### Crystals that contain manganese: maximum atomic spin moment, density of states near the Fermi level and degree of spin polarisation near the Fermi level

This record gives calculated maximum atomic spin moment, density of states near the Fermi level and degree of spin polarisation near the Fermi level for 9 crystals that contain manganese. The calculations were run in SIESTA 5.4.2 with vdW-DF2. All calculations used structures previously relaxed at the PBE level. The mean atomic mass listed was obtained from the formula of each crystal.

```
crystal            mean atomic mass (u)  max. spin moment of an atom (μB)  DOS within 0.2 eV of the Fermi level (states/eV per atom)  degree of spin polarisation (%)
CaMn2Pb2 (I4/mmm)                   113                              3.86                                                        0.8                             36.6
Mn2NiAu (P4/mmm)                     91                              3.70                                                        0.7                             54.3
Mn2CdNi (P4/mmm)                     70                              3.61                                                        0.8                             52.4
Mn2NiAg (P4/mmm)                     69                              3.69                                                        0.7                             59.5
CaMn2Ge2 (I4/mmm)                    59                              2.42                                                        0.5                             32.5
CaMn2Ga2 (I4/mmm)                    58                              3.02                                                        0.8                             54.4
MnFe3Co2 (P-3m1)                     57                              2.66                                                        0.9                             29.4
MnAlGe (P4/nmm)                      52                              2.09                                                        0.5                              5.1
NaLiMn2S4 (Pmm2)                     34                              3.85                                                        0.4                             74.0
```

The maximum atomic spin moment was largest for CaMn2Pb2 (3.86 μB) and smallest for MnAlGe (2.09 μB). In most cases, the crystals with the larger maximum atomic spin moment also showed the higher degree of spin polarisation near the Fermi level. Against the tendency, CaMn2Pb2 shows a larger maximum atomic spin moment than Mn2NiAg (3.86 μB vs. 3.69 μB), while its degree of spin polarisation near the Fermi level is lower (36.6 % vs. 59.5 %). A pair with almost equal maximum atomic spin moment but distinct degree of spin polarisation near the Fermi level was CaMn2Pb2 and NaLiMn2S4: 3.86 μB and 3.85 μB, against 36.6 % and 74.0 %.